Calculated maximum zone-centre phonon frequency without LO shift, mean nearest-neighbour distance and shear modulus for crystals of space group C2/m that contain antimony

The maximum zone-centre phonon frequency without LO shift, mean nearest-neighbour distance and shear modulus given below were computed for 14 crystals of space group C2/m that contain antimony at the MACE-MPA-0 level, with MACE 0.3.16 used for all runs.

| crystal | max. phonon at Γ, no LO shift (cm⁻¹) | mean nearest-neighbour distance (Å) | shear modulus (GPa) |
|---|---|---|---|
| TiRuSb2O6 | 606.02 | 2.02 | 34.4 |
| Li3V2SbO6 | 483.40 | 2.08 | 36.2 |
| Sr4RhSbO8 | 669.46 | 2.15 | 57.4 |
| Ga2Ni3Sb2 | 214.22 | 2.43 | 28.8 |
| Bi4SbIO4 | 434.73 | 2.51 | 26.1 |
| Bi4SbBrO4 | 433.51 | 2.51 | 27.6 |
| InCo2Sb | 225.63 | 2.56 | 52.6 |
| Ni3Sn2Sb2 | 219.57 | 2.62 | 41.1 |
| Li2ScSbS4 | 302.17 | 2.64 | 26.8 |
| LaYRu4Sb4 | 232.23 | 2.73 | 32.5 |
| Na4PtRuSb4 | 188.40 | 2.84 | 11.2 |
| Sb4Te3Se3 | 182.54 | 2.91 | 11.3 |
| GeBiSbTe4 | 142.52 | 3.00 | 10.3 |
| GeSnSb4Te8 | 141.03 | 3.01 | 10.7 |

A larger mean nearest-neighbour distance mostly goes together with a lower shear modulus in this table. Exceptions exist, such as Ni3Sn2Sb2 compared with Ga2Ni3Sb2. The mean nearest-neighbour distance of Ni3Sn2Sb2 (2.62 Å) is larger than that of Ga2Ni3Sb2 (2.43 Å), but its shear modulus (41.1 GPa) is higher than 28.8 GPa. Averaged over the 3 crystals that contain tellurium, the shear modulus comes to 10.8 GPa, while the other crystals give a mean of 34.1 GPa. The highest shear modulus in the table is found for Sr4RhSbO8 (57.4 GPa), and the lowest shear modulus for GeBiSbTe4 (10.3 GPa).